### Calculated volume per atom, band gap and density of crystals of two elements

Using rVV10 in the unnamed code, volume per atom, band gap and density were calculated for 15 crystals of two elements, and the table gives the results. Mean atomic masses are taken from the formula and are not results of the calculations.

```
crystal,volume per atom (Å³),band gap (eV),mean atomic mass (u),density (g/cm³)
Te2C (Pbcn),33.7,0.55,89,4.39
GeTe (rock salt),28.3,0.56,100,5.88
MoTe2 (P6_3/mmc),26.6,0.68,117,7.31
AlSe (P6_3mc),25.7,1.11,53,3.42
GaSe (P6_3mc),25.7,0.34,74,4.80
CS2 (R-3c),25.2,2.61,25,1.67
GeSe (Pnma),25.0,0.80,76,5.03
TaS2 (R3m),20.0,0.00,82,6.78
MoS2 (P6_3/mmc),18.5,0.83,53,4.78
CO2 (R-3c),14.0,6.29,15,1.74
NbF4 (I4/mmm),13.4,0.00,34,4.18
CF4 (C2/c),12.6,9.01,18,2.33
FeCo (CsCl type),11.6,0.00,57,8.18
HC (Pbca),9.3,4.20,7,1.16
H4C5 (P2_1/c),9.2,2.93,7,1.28
```

- Of the crystals in the table, Te2C has the largest volume per atom, 33.7 Å³, and H4C5 the smallest volume per atom, 9.2 Å³.
- A tendency is clear: where the mean atomic mass is higher, the volume per atom is mostly larger too.
- Compare FeCo with CS2: FeCo has the higher mean atomic mass, 57 u against 25 u, and still its volume per atom (11.6 Å³) is smaller than that of CS2 (25.2 Å³).
- Likewise, TaS2 has a higher mean atomic mass than AlSe (82 u vs. 53 u), and still the volume per atom of TaS2, 20.0 Å³, is smaller than that of AlSe, 25.7 Å³.